# Maximum atomic spin moments of crystals that contain oxygen

For 7 crystals that contain oxygen, the table gives the maximum atomic spin moments as calculated with r2SCAN in VASP. Before these calculations, the structures had been relaxed with another method, PBE+U. The mean atomic mass is not a result of the calculations. It follows directly from the formula.

| crystal | structure | max. spin moment of an atom (μB) | mean atomic mass (u) |
|---|---|---|---|
| Nb2Fe2O7 | Ima2 | 3.6 | 37 |
| Na2Ni2Sb2O7 | C2/m | 1.9 | 40 |
| NiCu6O4 | P2_12_12 | 1.6 | 46 |
| LiVBiO4 | Imma | 1.1 | 47 |
| Al7FeSb4O18 | P2 | 4.1 | 34 |
| CoNi3O6 | Pm | 2.1 | 33 |
| Sr2Sc2FeO6 | P1 | 4.0 | 38 |

A higher mean atomic mass mostly goes with a smaller maximum atomic spin moment in this table. Against this tendency, Sr2Sc2FeO6 has a higher mean atomic mass than CoNi3O6 (38 u against 33 u) and still a larger maximum atomic spin moment (4.0 μB against 2.1 μB). At the top of the range of maximum atomic spin moment is Al7FeSb4O18 with 4.1 μB. At the bottom is LiVBiO4 with 1.1 μB. Splitting the table, the 3 crystals that contain iron give a mean maximum atomic spin moment of 3.9 μB and the remaining ones 1.7 μB.